Here we look at 7 crystals that contain tellurium. Their density and volume per atom were calculated with PBEsol in GPAW and are given in the table. Note for the mean atomic mass: it comes from the formula alone, not from the calculations.

```json
[
  {"crystal": "Al2Te3 (R-3c)", "mean atomic mass (u)": 87, "density (g/cm³)": 5.49, "volume per atom (Å³)": 26.437},
  {"crystal": "KNaGa2Te4 (I422)", "mean atomic mass (u)": 89, "density (g/cm³)": 5.06, "volume per atom (Å³)": 29.222},
  {"crystal": "TiZnCu2Te4 (Aem2)", "mean atomic mass (u)": 94, "density (g/cm³)": 5.84, "volume per atom (Å³)": 26.667},
  {"crystal": "NbBiTe4 (Imma)", "mean atomic mass (u)": 135, "density (g/cm³)": 6.97, "volume per atom (Å³)": 32.267},
  {"crystal": "MgZn2CdTe4 (Cm)", "mean atomic mass (u)": 97, "density (g/cm³)": 5.27, "volume per atom (Å³)": 30.640},
  {"crystal": "Cd3TeSeS (P3m1)", "mean atomic mass (u)": 96, "density (g/cm³)": 5.56, "volume per atom (Å³)": 28.679},
  {"crystal": "NaBiTeSe (P3m1)", "mean atomic mass (u)": 110, "density (g/cm³)": 5.26, "volume per atom (Å³)": 34.624}
]
```

The mean atomic mass and the volume per atom mostly rise together here. Not every pair fits. TiZnCu2Te4 has a mean atomic mass of 94 u and KNaGa2Te4 one of 89 u, so the mean atomic mass of TiZnCu2Te4 is higher, but the volume per atom of TiZnCu2Te4 is smaller: 26.667 Å³, compared with 29.222 Å³ for KNaGa2Te4. Of the crystals in the table, NaBiTeSe has the largest volume per atom, at 34.624 Å³, and Al2Te3 has the smallest volume per atom, at 26.437 Å³.